Computed band gaps for a set of crystals with the cubic perovskite structure

Using PySCF, we computed the band gaps of 15 crystals with the cubic perovskite structure at the PBE level. The results are listed in the table. The geometries underlying these results were relaxed with PBEsol in a preceding step. The mean atomic mass listed in the table is not a calculated quantity but follows directly from the chemical formula.

```
crystal  mean atomic mass (u)  band gap (eV)
SrTiO3                   36.7           1.84
BaTaO3                   73.3           0.00
SrRuO3                   47.3           0.00
CaRuO3                   37.8           0.00
BaZrO3                   55.3           3.16
BaSnO3                   60.8           0.66
SrVO3                    37.3           0.00
BaTiO3                   46.6           1.73
KNbO3                    36.0           1.47
CsPbCl3                  89.3           1.78
BaRuO3                   57.3           0.00
SrHfO3                   62.8           3.79
ScBiO3                   60.4           0.65
EuTiO3                   49.6           0.00
ZrSnO3                   51.6           1.72
```

A comparison of SrTiO3 and SrVO3 reveals a clear difference in band gap (1.84 eV and 0.00 eV) despite nearly equal values of the mean atomic mass (36.7 u and 37.3 u). We find no evident connection between the mean atomic mass and the band gap for this set of crystals. The mean band gap is 0.00 eV among the 3 crystals that contain ruthenium and 1.40 eV among the remaining ones.

With PBE, calculated band gaps usually fall below the measured ones.